Using VASP, we computed the electron affinity, ionisation energy, band gap and mean nearest-neighbour distance of 20 films that contain lithium at the r2SCAN level. The results are listed in the table.

| crystal | crystal structure | film | electron affinity (eV) | ionisation energy (eV) | band gap (eV) | mean nearest-neighbour distance (Å) |
|---|---|---|---|---|---|---|
| LiGaPb2O6(10-10) | P-31m | 14.0 Å | 6.1 | 6.59 | 0.53 | 1.97 |
| Li2GePbS4(100) | I-42m | 6.5 Å | 4.3 | 6.57 | 2.28 | 2.36 |
| LiNbO3(11-20) | R3c | 10.3 Å | 3.7 | 7.31 | 3.59 | 1.88 |
| LiBC(11-20) | P6_3/mmc | 8.2 Å | 3.2 | 4.63 | 1.45 | 1.74 |
| LiTaO2(11-20) | P6_3/mmc | 7.2 Å | 2.8 | 3.11 | 0.26 | 1.98 |
| CaLi2SiO4(100) | I-42m | 5.0 Å | 2.8 | 6.86 | 4.04 | 1.77 |
| LiMgAs(110) | half-Heusler | 4.4 Å | 2.6 | 4.66 | 2.04 | 2.57 |
| LiC(100) | Immm | 7.3 Å | 2.4 | 6.23 | 3.85 | 1.71 |
| CaLiN(010) | Pnma | 3.6 Å | 2.0 | 2.41 | 0.40 | 2.03 |
| Ba2Li2CS(11-20) | P-6m2 | 8.3 Å | 2.0 | 2.25 | 0.29 | 2.40 |
| Li2S(110) | antifluorite | 6.0 Å | 1.9 | 5.57 | 3.69 | 2.40 |
| LiSi2N3(110) | Cmc2_1 | 13.8 Å | 1.5 | 5.69 | 4.23 | 1.75 |
| Li2SiO3(110) | Cmc2_1 | 4.7 Å | 1.4 | 5.90 | 4.51 | 1.68 |
| Li5AlO4(010) | Pmmn | 12.8 Å | 1.3 | 5.04 | 3.72 | 1.83 |
| LiScO2(001) | P4_12_12 | 9.9 Å | 1.3 | 5.23 | 3.94 | 1.93 |
| Li2CN2(100) | I4/mmm | 5.5 Å | 1.1 | 5.02 | 3.88 | 1.53 |
| LiBO2(010) | P2_1/c | 8.7 Å | 0.7 | 6.72 | 5.98 | 1.48 |
| Li2SO4(100) | P2_1/c | 8.1 Å | 0.7 | 7.45 | 6.72 | 1.60 |
| Li2O(111) | antifluorite | 7.9 Å | 0.7 | 4.14 | 3.46 | 1.97 |
| LiF(110) | rock salt | 12.9 Å | 0.6 | 7.54 | 6.98 | 1.94 |

For the majority of entries, a crystal whose band gap is larger than that of another has a smaller electron affinity. Comparing CaLi2SiO4(100) and Li2O(111) shows a deviation from this behaviour, since CaLi2SiO4(100) combines a larger band gap (4.04 eV against 3.46 eV) with an electron affinity that is larger (2.8 eV against 0.7 eV). The electron affinity ranges from 0.6 eV for LiF(110) to 6.1 eV for LiGaPb2O6(10-10).